The following table gives calculated mean nearest-neighbour distance and surface energy for 16 films that contain tungsten. The calculations used PET-OMAD-S and were carried out in UPET.

```
crystal,crystal structure,film,mean nearest-neighbour distance (Å),surface energy (J/m²)
AlW2(001),Fmmm,19.6 Å,2.671,3.90
TaWMo2(110),Heusler,9.0 Å,2.661,3.14
TaWMo3(010),Cm,6.7 Å,2.657,3.14
WMo2(11-20),P-3m1,6.7 Å,2.656,3.23
Ti2TaW3(11-20),P3m1,6.7 Å,2.656,2.71
TaWMo(100),Fmm2,7.9 Å,2.634,3.66
W4Mo3(110),I4/mmm,4.4 Å,2.577,3.15
TaWSi2Ge2(100),C2/m,4.1 Å,2.571,1.76
W2Si3Ge(010),Cmmm,7.9 Å,2.554,2.19
VWSi4(110),C2/m,8.8 Å,2.503,2.43
W3Mo2(110),C2/m,4.2 Å,2.478,3.35
V3Al2WC2(11-20),P3m1,5.8 Å,2.134,2.97
VWN2(100),Imm2,9.8 Å,2.054,2.87
NbWO4(100),I-4m2,8.0 Å,1.916,1.40
Li2WGeO6(11-20),R-3,7.6 Å,1.837,1.17
WO3(100),P4/ncc,13.4 Å,1.803,0.90
```

Of the crystals listed, AlW2(001) has the highest surface energy (3.90 J/m²) and WO3(100) has the lowest surface energy (0.90 J/m²). The table shows a positive tendency between mean nearest-neighbour distance and surface energy. A larger mean nearest-neighbour distance mostly comes with a higher surface energy. When Ti2TaW3(11-20) and W3Mo2(110) are compared, the tendency is reversed: Ti2TaW3(11-20) has the larger mean nearest-neighbour distance, 2.656 Å against 2.478 Å, yet its surface energy is lower, 2.71 J/m² against 3.35 J/m². W4Mo3(110) and TaWSi2Ge2(100) have nearly the same mean nearest-neighbour distance (2.577 Å and 2.571 Å), but clearly different surface energy: 3.15 J/m² against 1.76 J/m².